Below are calculated values of the minimum direct gaps for 6 crystals of space group C2/m, obtained with revTPSS in VASP. Before the calculations, the structures were relaxed with a different method, PBE+D3(BJ). The column of mean atomic masses is derived from the formulas, not from the calculations.

| crystal | mean atomic mass (u) | minimum direct gap (eV) |
|---|---|---|
| TiZnO3 | 32 | 3.1 |
| ZnSiO3 | 28 | 2.8 |
| InAgCl4 | 61 | 2.0 |
| ZnSnO3 | 46 | 1.6 |
| ZrHfS4 | 66 | 0.7 |
| Bi2Sb2Te3S3 | 114 | 0.2 |

There is a general tendency for the mean atomic mass to be lower where the minimum direct gap is larger. TiZnO3 and ZnSiO3 go against this tendency: with a minimum direct gap of 3.1 eV, TiZnO3 exceeds ZnSiO3 (2.8 eV) in this respect, yet its mean atomic mass, 32 u, is higher than that of ZnSiO3, 28 u.

The mean minimum direct gap is 2.5 eV among the 3 crystals that contain oxygen and 1.0 eV among those that do not. TiZnO3 stands out with the largest minimum direct gap, 3.1 eV, whereas the smallest value, 0.2 eV, is found for Bi2Sb2Te3S3.